Computed surface energy and mean nearest-neighbour distance of films with (11-20) faces that contain sulfur

For 14 films with (11-20) faces that contain sulfur, surface energy and mean nearest-neighbour distance were calculated with PET-MAD-S 1.6+D3(BJ) in UPET. The table sums up what came out.

\begin{tabular}{lrrrr}
\hline
crystal & crystal structure & film & surface energy (J/m²) & mean nearest-neighbour distance (Å) \\
\hline
Zn2Cd3Te3S2(11-20) & R3m & 4.3 Å & 0.3 & 2.495 \\
CdHgTeS(11-20) & R3m & 8.7 Å & 0.3 & 2.578 \\
Zn2TeS(11-20) & R3m & 4.1 Å & 0.4 & 2.339 \\
Cd2SeS(11-20) & P3m1 & 4.3 Å & 0.4 & 2.493 \\
Zn2Cd3Se2S3(11-20) & R3m & 4.0 Å & 0.5 & 2.370 \\
Cd3TeSeS(11-20) & P3m1 & 6.6 Å & 0.5 & 2.575 \\
Zn3Cd2S5(11-20) & R3m & 3.9 Å & 0.5 & 2.289 \\
CdZnS2(11-20) & R3m & 7.9 Å & 0.6 & 2.331 \\
ZnCd2SeS2(11-20) & P3m1 & 8.3 Å & 0.6 & 2.400 \\
MgZn4SeS4(11-20) & R3m & 7.8 Å & 0.6 & 2.298 \\
ZnS(11-20) & P6\_3mc & 7.6 Å & 0.7 & 2.264 \\
In2CS(11-20) & P3m1 & 3.8 Å & 0.8 & 2.191 \\
ZnGaPS(11-20) & R3m & 7.6 Å & 0.9 & 2.295 \\
ZnAlPS(11-20) & R3m & 9.6 Å & 0.9 & 2.285 \\
\hline
\end{tabular}

In most cases a higher surface energy goes along with a smaller mean nearest-neighbour distance. Compare CdZnS2(11-20) with Zn3Cd2S5(11-20): CdZnS2(11-20) has the higher surface energy, 0.6 J/m² against 0.5 J/m², and still its mean nearest-neighbour distance is larger, 2.331 Å against 2.289 Å. The largest mean nearest-neighbour distance in the table belongs to CdHgTeS(11-20), at 2.578 Å, and the smallest to In2CS(11-20), at 2.191 Å.